**Calculated work function and density of states near the Fermi level of films with (110) faces**

This table collects work function and density of states near the Fermi level for 9 films with (110) faces, all obtained from LDA calculations in SIESTA. The crystal structures were relaxed beforehand with a different method, PBE.

| crystal | crystal structure | film | work function (eV) | DOS within 0.2 eV of the Fermi level (states/eV per atom) |
|---|---|---|---|---|
| ZrHfN2(110) | P4/mmm | 9.1 Å | 2.34 | 0.38 |
| NaIn(110) | CsCl type | 8.0 Å | 3.01 | 0.66 |
| TiN(110) | rock salt | 7.5 Å | 3.14 | 0.51 |
| HfTiCN(110) | P4/mmm | 9.0 Å | 3.45 | 0.26 |
| Al6Co(110) | Immm | 11.3 Å | 4.18 | 0.46 |
| Cd2Ni3Sn2(110) | C2/m | 7.7 Å | 4.31 | 0.63 |
| Ta2CoMo(110) | Heusler | 4.5 Å | 4.31 | 1.31 |
| FeHgPt2(110) | P4/mmm | 8.1 Å | 4.82 | 0.72 |
| Fe2CoNi(110) | P4/mmm | 8.2 Å | 4.84 | 0.88 |

The density of states near the Fermi level is highest for Ta2CoMo(110), at 1.31 states/eV per atom, and lowest for HfTiCN(110), at 0.26 states/eV per atom. The work function and the density of states near the Fermi level tend to rise together. Where the work function is larger, the density of states near the Fermi level is mostly higher.

Compare Al6Co(110) and NaIn(110). The work function is 4.18 eV for Al6Co(110) and 3.01 eV for NaIn(110), and the density of states near the Fermi level is 0.46 states/eV per atom for Al6Co(110) and 0.66 states/eV per atom for NaIn(110). The crystal with the larger work function thus has the lower density of states near the Fermi level, against the tendency. Mean density of states near the Fermi level: 0.38 states/eV per atom for the 3 crystals that contain nitrogen, 0.78 states/eV per atom for the rest.